**Table: band gap, mean nearest-neighbour distance and electron affinity of films with (11-20) faces that contain nitrogen**

Below are band gap, mean nearest-neighbour distance and electron affinity of 11 films with (11-20) faces that contain nitrogen. All values come from r2SCAN calculations run in VASP.

```
crystal	crystal structure	film	band gap (eV)	mean nearest-neighbour distance (Å)	electron affinity (eV)
AlBN2(11-20)	P3m1	10.0 Å	3.082	1.5958	2.121
AlGaAsN(11-20)	R3m	5.4 Å	0.610	1.9986	4.634
KNO3(11-20)	R3m	8.3 Å	3.586	1.5560	2.820
NaTaN2(11-20)	R-3m	7.8 Å	1.144	2.1170	2.655
InAlN2(11-20)	R3m	8.3 Å	1.125	1.9117	4.109
CaCN2(11-20)	R-3m	3.7 Å	3.997	1.4942	1.556
ZnGeN2(11-20)	R3m	9.6 Å	0.507	1.8467	4.914
ScGaN2(11-20)	P3m1	5.0 Å	1.851	1.9348	2.695
GaBN2(11-20)	P3m1	8.6 Å	2.446	1.6035	2.906
AlBPN(11-20)	P3m1	4.7 Å	1.755	1.6826	3.806
SrZn2N2(11-20)	P-3m1	3.6 Å	0.669	2.0480	2.456
```

In most cases a larger electron affinity comes with a smaller band gap. GaBN2(11-20) and SrZn2N2(11-20) run against this: GaBN2(11-20) has the larger electron affinity (2.906 eV against 2.456 eV), yet its band gap is larger, 2.446 eV against 0.669 eV. ZnGeN2(11-20) has the largest electron affinity (4.914 eV), CaCN2(11-20) the smallest (1.556 eV).